A table of change in volume per atom, substitution energy and density of states near the Fermi level for point defects in crystals that contain tungsten

The table below lists the change in volume per atom, substitution energy and density of states near the Fermi level of 9 point defects in crystals that contain tungsten, all calculated with PBE in VASP.

```
crystal     crystal structure                      defect  change in volume (%)  substitution energy (eV)  DOS within 0.4 eV of the Fermi level (states/eV per atom)
ZrWC                     P3m1  Mn-doped, cell of 27 atoms                 -2.16                      1.44                                                       0.51
W2MoSi4Ge2                 Cm  Ga-doped, cell of 27 atoms                  0.03                     -0.15                                                       0.20
TiTa2WSi4                Pmm2  Nb-doped, cell of 32 atoms                  0.12                     -0.16                                                       0.49
Ta2W                   P4/mmm  Hf-doped, cell of 24 atoms                  0.81                      0.40                                                       0.95
WMoSi4                 P4/mmm  Nb-doped, cell of 24 atoms                  0.92                     -0.40                                                       0.19
WSi2C3                   P3m1   B-doped, cell of 48 atoms                  0.95                      1.45                                                       0.28
TiAl6W                 P4/mmm  Sc-doped, cell of 32 atoms                  1.29                      0.28                                                       0.36
Al10WMo                  P312  Pb-doped, cell of 36 atoms                  2.60                      2.59                                                       0.21
TaW2N3                  P-6m2   F-doped, cell of 24 atoms                  2.76                      1.27                                                       0.37
```

We looked for a link between the change in volume per atom and the density of states near the Fermi level, but in this table there is no clear one. The density of states near the Fermi level ranges from 0.19 states/eV per atom for Nb-doped WMoSi4 up to 0.95 states/eV per atom for Hf-doped Ta2W. The 3 crystals that contain tantalum have a mean density of states near the Fermi level of 0.60 states/eV per atom, compared with 0.29 states/eV per atom for the others. For these neutral defects, the energies assume that atoms are exchanged with the pure elements.